Using GPAW with r2SCAN, the elastic constant C33 and bulk modulus were calculated for 17 crystals that contain mercury, and the results are collected below.

```
crystal	C33 (GPa)	bulk modulus (GPa)
HgSe (P3_221)	43.24	18.0
ZnHgSeS (P3m1)	113.77	60.7
LiGaHg2Te4 (I-4)	46.48	34.4
Hg2SeS (R3m)	82.66	53.2
Cd2HgTe2S (P3m1)	74.58	44.9
HgZnTe2 (P-4m2)	60.50	44.5
GaCuHg2Te4 (I-4)	60.97	46.7
GaAgHg2Se4 (I-42m)	62.61	53.8
CdHgS2 (P4/mmm)	110.96	80.0
HgSe (wurtzite)	78.82	49.2
HgCdSe2 (P3m1)	80.29	50.7
ZnHgSe2 (P6_3mc)	103.98	55.7
GaAgHg2Te4 (I-4)	55.30	43.1
AlCdCuHgSe4 (I-4)	74.29	60.0
HgTe (P3_221)	40.76	15.0
HgTe (wurtzite)	70.11	39.4
MgCdHgTe3 (P3m1)	64.23	39.4
```

As a rule, though not without exception, the crystals with a higher bulk modulus also show a higher elastic constant C33. The tendency does not hold for GaAgHg2Se4 and Cd2HgTe2S. Although GaAgHg2Se4 has a higher bulk modulus (53.8 GPa, against 44.9 GPa for Cd2HgTe2S), its elastic constant C33 of 62.61 GPa is lower than the 74.58 GPa of Cd2HgTe2S. ZnHgSeS (bulk modulus 60.7 GPa, elastic constant C33 113.77 GPa) and AlCdCuHgSe4 (bulk modulus 60.0 GPa, elastic constant C33 74.29 GPa) are nearly matched in the first property and distinct in the second. Among the crystals listed, ZnHgSeS has the highest elastic constant C33 (113.77 GPa) and HgTe (P3_221) the lowest (40.76 GPa). For the 4 crystals that contain sulfur, the elastic constant C33 averages 95.49 GPa. The remaining crystals average 64.74 GPa.